# Crystals of space group P6_3/mmc: density of states near the Fermi level and density

For 13 crystals of space group P6_3/mmc, the density of states near the Fermi level and density were calculated with LDA using VASP 6.6.1, and the results are given below.

| crystal | DOS within 0.2 eV of the Fermi level (states/eV per atom) | density (g/cm³) |
|---|---|---|
| Au | 0.290 | 19.61 |
| IrB2 | 0.391 | 12.69 |
| Hf2S | 0.437 | 11.69 |
| InPd2 | 0.344 | 11.41 |
| InAuO2 | 0.134 | 10.03 |
| NbMoN2 | 0.311 | 8.97 |
| MnFeGe | 0.789 | 8.93 |
| ZrInNi2 | 0.658 | 8.84 |
| Co2Si | 0.877 | 8.00 |
| LiCu2Sn | 0.220 | 7.37 |
| SrIn2 | 0.129 | 6.39 |
| NbP | 0.498 | 5.47 |
| Ti2CS | 0.244 | 4.90 |

The density and the density of states near the Fermi level appear to be unrelated for the crystals listed here. The density of NbMoN2 is 8.97 g/cm³ and that of MnFeGe is 8.93 g/cm³, so the two are close in this respect. Their density of states near the Fermi level, however, is 0.311 states/eV per atom and 0.789 states/eV per atom respectively.